## Table of minimum direct gap and formation energy for crystals of space group Cm

Here are 10 crystals of space group Cm with their minimum direct gap and formation energy, calculated with PBEsol using VASP 6.6.1.

| crystal | minimum direct gap (eV) | formation energy (eV/atom) |
|---|---|---|
| Al3GaSb3P | 0.37 | -0.174 |
| Al12BiSb4AsP6 | 0.48 | -0.272 |
| Al3In5As4P4 | 0.63 | -0.289 |
| Ge3SnS4 | 0.87 | -0.314 |
| Ga5As3P2 | 0.93 | -0.346 |
| Al6As5P | 1.57 | -0.456 |
| Al3Ga3As2N4 | 1.90 | -0.675 |
| Y3Al5N8 | 2.44 | -1.383 |
| Y2ScInN4 | 1.29 | -1.390 |
| Y2SiGeO7 | 4.45 | -3.022 |

Where the formation energy is higher, the minimum direct gap tends to be smaller. Against this, Al3Ga3As2N4 has a higher formation energy than Y2ScInN4 (-0.675 eV/atom against -1.390 eV/atom), while its minimum direct gap is larger: 1.90 eV against 1.29 eV. Y2SiGeO7 has the largest minimum direct gap in the table, at 4.45 eV, and Al3GaSb3P the smallest, at 0.37 eV.